## Calculated formation energy, density and mean nearest-neighbour distance of crystals of space group P3m1 that contain sulfur

MACE was used with MACE-MPA-0+D3(BJ) to calculate the formation energy, density and mean nearest-neighbour distance of the 14 crystals of space group P3m1 that contain sulfur tabulated below. Mean atomic masses are included for reference and are derived from the formulae, not from the calculations.

| crystal | formation energy (eV/atom) | density (g/cm³) | mean nearest-neighbour distance (Å) | mean atomic mass (u) |
|---|---|---|---|---|
| Sn2Se3S | -0.439 | 5.62 | 2.6747 | 84.4 |
| Al4Te2SeS | -0.496 | 3.73 | 2.5077 | 59.3 |
| In8TeSe4S3 | -0.499 | 5.10 | 2.6356 | 91.1 |
| Ga8Te2Se3S3 | -0.544 | 4.77 | 2.4454 | 71.6 |
| MgHg2PbS4 | -0.548 | 5.84 | 2.5554 | 95.1 |
| GaIn3S4 | -0.625 | 4.36 | 2.4921 | 67.8 |
| Mo2TeSe2S | -0.629 | 6.86 | 2.5274 | 84.9 |
| Ga2SeS | -0.658 | 4.45 | 2.4039 | 62.6 |
| Zn2Cd4SeS5 | -0.689 | 4.77 | 2.4541 | 68.3 |
| Zn3Be2HgS6 | -0.768 | 4.52 | 2.2355 | 50.6 |
| Zn5CdS6 | -0.823 | 4.29 | 2.3425 | 52.6 |
| ZnS | -0.871 | 4.15 | 2.3303 | 48.7 |
| Hf4TeSe6S | -1.349 | 7.55 | 2.6317 | 112.3 |
| ZrHf3Se5S3 | -1.496 | 6.70 | 2.6048 | 93.1 |

Sorting the table by mean nearest-neighbour distance shows that the mean atomic mass is mostly higher where the mean nearest-neighbour distance is larger, though not in every case. The trend does not hold for Sn2Se3S and MgHg2PbS4. Although Sn2Se3S has the larger mean nearest-neighbour distance of the two (2.6747 Å versus 2.5554 Å), its mean atomic mass of 84.4 u is lower than that of MgHg2PbS4 (95.1 u). The same holds for Al4Te2SeS compared with Ga8Te2Se3S3: although the mean nearest-neighbour distance of Al4Te2SeS (2.5077 Å) is larger than that of Ga8Te2Se3S3 (2.4454 Å), the mean atomic mass of Al4Te2SeS is lower, at 59.3 u against 71.6 u. The largest mean nearest-neighbour distance in the table belongs to Sn2Se3S (2.6747 Å), and the smallest to Zn3Be2HgS6 (2.2355 Å).